## Crystals that contain tellurium: band gap and volume per atom

For each of 9 crystals that contain tellurium, band gap and volume per atom are given. These were obtained with LDA, run in GPAW 26.7.0.

| crystal | band gap (eV) | volume per atom (Å³) |
|---|---|---|
| TaTe2 (R3m) | 0.0 | 24.867 |
| InAuTe2 (P-6m2) | 0.0 | 32.344 |
| CdPb3Te3Se (Pmmm) | 0.0 | 29.369 |
| Sn2TeSe (P4/mmm) | 0.0 | 27.786 |
| Hg3SiTe (Pmmm) | 0.0 | 23.783 |
| Pb2TeSe (R3m) | 0.2 | 37.841 |
| ZnIn2Te4 (I-4) | 0.9 | 31.264 |
| Ca2TeSe (P4/mmm) | 1.4 | 27.338 |
| SrPtTeO6 (P312) | 2.4 | 13.571 |

The volume per atom and the band gap vary independently of each other in this set, as far as can be seen.